Below are volume per atom and density of states near the Fermi level of 13 crystals of space group P-3m1 that contain copper. They come from r2SCAN calculations run in VASP.

| crystal | volume per atom (Å³) | DOS within 0.2 eV of the Fermi level (states/eV per atom) |
|---|---|---|
| In2CuAuSn4 | 25.008 | 0.3 |
| SrCu2Sb2 | 24.712 | 0.5 |
| SrCu2As2 | 20.625 | 0.7 |
| Cu3AuSn4 | 19.650 | 0.3 |
| InCu | 18.834 | 0.3 |
| CuAuPd2Sn2 | 17.192 | 0.3 |
| Al6CuPt2 | 16.685 | 0.3 |
| InCu2 | 15.652 | 0.3 |
| Cu2Pt3 | 14.919 | 1.3 |
| Al3NiCu | 13.973 | 0.2 |
| Cu2Pt | 13.046 | 0.3 |
| Cu2Ir | 12.710 | 0.7 |
| ZnCu2O3 | 9.432 | 0.7 |

In2CuAuSn4 has the largest volume per atom in the table, at 25.008 Å³. ZnCu2O3 has the smallest, at 9.432 Å³. In these data, the volume per atom does not follow the density of states near the Fermi level in any clear way.